Calculated shear modulus and minimum optical phonon frequency for crystals of space group R3m

This table lists shear modulus and minimum optical phonon frequency for 13 crystals of space group R3m, all calculated with SevenNet-l3i5 in SevenNet.

```
crystal,shear modulus (GPa),min. optical phonon at Γ (cm⁻¹)
GaInFeO4,38.3,80.76
Al2Ga3AsP4,38.4,49.50
SrHfO2F2,48.8,91.32
HfTi3TaN5,106.5,64.72
Zr2Hf2CN2,87.5,65.71
Tl3BiSe3,3.4,24.89
AlCdSbSe,15.7,40.03
Co2NiPtSi8,28.9,45.81
Hf2Nb2CrC5,150.6,76.97
Ti3TaCo8,66.6,52.66
Nb2AlCo7Mo3,74.6,81.53
Al3BSb3As,25.4,44.25
TiAl3Ni3W,46.3,74.10
```

- In most cases, a crystal with a higher minimum optical phonon frequency also has a higher shear modulus.
- It doesn't hold for GaInFeO4 compared with HfTi3TaN5. Its minimum optical phonon frequency is higher (80.76 cm⁻¹ against 64.72 cm⁻¹), yet its shear modulus, at 38.3 GPa, is lower than that of HfTi3TaN5, at 106.5 GPa.
- Of the crystals listed, 4 contain hafnium. Their minimum optical phonon frequency averages 74.68 cm⁻¹, against 54.84 cm⁻¹ for the remaining ones.

Keep in mind that some of these crystals exist only on paper, and calculations of this kind can't say whether every one of them can be made.